**Crystals with the cubic perovskite structure that contain oxygen compared by lattice parameter a and density**

The lattice parameter a and density of 7 crystals with the cubic perovskite structure that contain oxygen were calculated with PBEsol+U in VASP and are gathered in the table that follows.

| crystal | a (Å) | density (g/cm³) |
|---|---|---|
| SrTiO3 | 3.9231 | 5.05 |
| PbTiO3 | 3.9468 | 8.19 |
| HfPbO3 | 4.1002 | 10.45 |
| MoPbO3 | 3.9765 | 9.27 |
| SrMoO3 | 3.9648 | 6.17 |
| CaTiO3 | 3.8719 | 3.89 |
| BaTiO3 | 4.0027 | 6.04 |

No crystal here exceeds HfPbO3 in lattice parameter a, and none falls below CaTiO3, whose value of 3.8719 Å compares with 4.1002 Å for HfPbO3. As a rule, though with exceptions, a crystal whose density is higher also has a larger lattice parameter a. Compare PbTiO3 with BaTiO3. The former has the higher density, 8.19 g/cm³ against 6.04 g/cm³, but its lattice parameter a is smaller, 3.9468 Å against 4.0027 Å. For CaTiO3 3.8719 Å, SrTiO3 3.9231 Å, BaTiO3 4.0027 Å, the lattice parameter a climbs at every step as the changing element moves further down its group. A mean lattice parameter a of 3.9361 Å is found for the 4 crystals that contain titanium, compared with 4.0138 Å for all other entries.